Each row is one of 6 point defects in crystals that contain molybdenum. The columns give maximum atomic spin moment and gap between filled and empty levels. Every value was calculated with HSEsol, using VASP 6.6.1. The geometries are r2SCAN-relaxed.

```
crystal     crystal structure                            defect  max. spin moment of an atom (μB)  gap between filled and empty levels (eV)
WMoO6                    P4mm  F interstitial, cell of 33 atoms                              0.74                                      1.28
W2Mo2Se3S5                  –                    16.7% I, sheet                              0.78                                      1.12
Rb4MoS4                 P-43m       S vacancy, cell of 35 atoms                              1.96                                      0.92
MoS2                        –                   7.14% Cl, sheet                              0.36                                      0.00
MoSi2                  P6_222                           16.7% V                              0.58                                      0.00
Ba2ZnMoO6               Fm-3m      Zn vacancy, cell of 39 atoms                              0.15                                      0.00
```

The maximum atomic spin moment and the gap between filled and empty levels tend to rise together. Crystals with a larger maximum atomic spin moment mostly have a larger gap between filled and empty levels. Not every pair fits. For the S vacancy in Rb4MoS4, the maximum atomic spin moment is 1.96 μB, larger than the 0.74 μB of the F interstitial in WMoO6. Its gap between filled and empty levels of 0.92 eV is smaller than the 1.28 eV of the F interstitial in WMoO6.